Crystals that contain carbon: density, formation energy and density of states near the Fermi level

For 9 crystals that contain carbon, the following table gives the density, formation energy and density of states near the Fermi level as calculated with PBEsol in the unnamed plane-wave code.

```
crystal	density (g/cm³)	formation energy (eV/atom)	DOS within 0.2 eV of the Fermi level (states/eV per atom)
Ge2BC2 (I4/mmm)	5.018	0.908	0.152
Zr3CN2 (I4/mmm)	7.168	-1.633	0.270
Ti5C2N3 (R-3m)	5.321	-1.552	0.324
HfWCN (P3m1)	14.645	-0.701	0.365
TaNb3C2N2 (I4/mmm)	9.886	-0.900	0.408
ScGa3C3 (P-6m2)	5.011	0.619	0.565
Hf2Ga6C (Fm-3m)	9.143	0.171	0.613
TiWC (R3m)	10.868	-0.433	0.686
Nb2V2CN3 (P4mm)	7.295	-0.971	0.705
```

For these crystals, the density and the formation energy appear to vary independently of each other.

A calculation of this kind cannot tell us whether a crystal can be made, and some of the crystals listed here exist only on paper.